# Crystals of four elements compared by formation energy, volume per atom, density and refractive index

The formation energy, volume per atom, density and refractive index of 7 crystals of four elements were calculated with PBEsol in VASP 6.6.1 and are gathered in the table that follows.

| crystal | structure | formation energy (eV/atom) | volume per atom (Å³) | density (g/cm³) | long-wavelength refractive index |
|---|---|---|---|---|---|
| Ca2SiGeO6 | Fm-3m | -2.6564 | 9.8 | 4.7 | 2.009 |
| BaZr2PbO6 | I4mm | -2.9781 | 14.6 | 7.1 | 2.353 |
| TiZn2SnO6 | R3 | -2.0237 | 10.9 | 6.0 | 2.359 |
| Na2TaNbO6 | R-3 | -2.6636 | 11.9 | 5.8 | 2.398 |
| Mg3Zn3W2N8 | Pm | -0.6564 | 12.5 | 6.2 | 2.427 |
| NaTiCuN2 | P-4m2 | -0.6635 | 13.8 | 3.9 | 2.772 |
| AlGa3AsP3 | Amm2 | -0.4166 | 20.8 | 4.0 | 3.260 |

Crystals with a higher refractive index tend to have a higher formation energy as well, though the trend is not strict. Among the crystals that break the pattern are BaZr2PbO6 and Ca2SiGeO6, where a higher refractive index for BaZr2PbO6 (2.353 against 2.009) goes with a lower formation energy (-2.9781 eV/atom against -2.6564 eV/atom). The formation energy ranges from -2.9781 eV/atom for BaZr2PbO6 to -0.4166 eV/atom for AlGa3AsP3. Separating out the 4 crystals that contain oxygen gives a mean formation energy of -2.5804 eV/atom for that group and -0.5788 eV/atom for the remainder.